Computed maximum gap near the Fermi level, change in volume per atom and distance to the site's neighbours across point defects in crystals that contain tellurium

This table summarizes maximum gap near the Fermi level, change in volume per atom and distance to the site's neighbours of 7 point defects in crystals that contain tellurium, as computed at the HSE06 level with VASP 6.6.1.

| crystal | crystal structure | defect | max. gap near the Fermi level (eV) | change in volume (%) | mean distance to neighbours (Å) |
|---|---|---|---|---|---|
| CdTe | wurtzite | Sn-doped, cell of 36 atoms | 1.1 | 1.57 | 3.062 |
| ZnTe | zinc blende | 6.25% Ga | 1.6 | 1.39 | 2.788 |
| MgHgTe2 | I-42d | 25% Ag | 1.2 | -0.88 | 2.771 |
| BaTe | CsCl type | Br-doped, cell of 32 atoms | 1.5 | -0.89 | 3.709 |
| Ag2HgSiTe2Se2 | C2 | Li-doped, cell of 32 atoms | 0.9 | -1.16 | 2.688 |
| VAg3Te4 | P-43m | 25% Bi | 0.9 | -1.39 | 2.770 |
| Te | P3_121 | 11.1% Be | 0.6 | -4.90 | 2.399 |

Across the set, maximum gap near the Fermi level spans 0.6 eV (Te with 11.1% Be) to 1.6 eV (ZnTe with 6.25% Ga). In general, distance to the site's neighbours and maximum gap near the Fermi level rise together in this set. This does not hold for Sn-doped CdTe and ZnTe with 6.25% Ga: Sn-doped CdTe has the larger distance to the site's neighbours (3.062 Å against 2.788 Å), but its maximum gap near the Fermi level is smaller (1.1 eV against 1.6 eV). ZnTe with 6.25% Ga and MgHgTe2 with 25% Ag have nearly equal distances to the site's neighbours (2.788 Å and 2.771 Å) but clearly different maximum gaps near the Fermi level (1.6 eV and 1.2 eV).